Data brief: elastic constant C12, mean nearest-neighbour distance, density and elastic constant C13 of crystals of space group P3m1

This brief covers 15 crystals of space group P3m1. For each, it gives elastic constant C12, mean nearest-neighbour distance, density and elastic constant C13. The values come from PBE calculations run in the unnamed code. With PBE, volumes usually exceed measured ones slightly. Densities fall slightly below measured values.

| crystal | C12 (GPa) | mean nearest-neighbour distance (Å) | density (g/cm³) | C13 (GPa) |
|---|---|---|---|---|
| CsAu3AsCl | 10 | 2.66 | 6.93 | 6.7 |
| Si2SnPb5 | 22 | 2.76 | 6.91 | 19.4 |
| Cd3Te2Se | 28 | 2.77 | 5.46 | 24.9 |
| LiCuCl2 | 30 | 2.36 | 2.87 | 22.9 |
| Al2GaSb2As | 32 | 2.59 | 4.40 | 25.4 |
| CdHg2Se3 | 34 | 2.70 | 6.84 | 29.2 |
| MgZn2Se3 | 36 | 2.50 | 4.40 | 31.1 |
| Si4GeSn | 37 | 2.42 | 3.60 | 30.4 |
| Al2SbP | 39 | 2.47 | 3.41 | 29.5 |
| CdHg2S3 | 41 | 2.58 | 6.34 | 34.9 |
| Al3As2P | 44 | 2.43 | 3.21 | 35.8 |
| Si5Ge | 45 | 2.37 | 2.82 | 35.6 |
| AlGaIn2P4 | 45 | 2.45 | 3.96 | 33.8 |
| WSi3C4 | 122 | 1.91 | 5.90 | 82.8 |
| GaInAs2N4 | 131 | 2.01 | 5.69 | 63.0 |

The highest elastic constant C12 belongs to GaInAs2N4, at 131 GPa. The lowest belongs to CsAu3AsCl, at 10 GPa. Sorting by elastic constant C13 roughly sorts by elastic constant C12 too. The crystals with a higher elastic constant C13 mostly show a higher elastic constant C12. MgZn2Se3 goes against this trend. Its elastic constant C13 is higher than that of Al2SbP, 31.1 GPa against 29.5 GPa. Yet its elastic constant C12 is lower, 36 GPa against 39 GPa.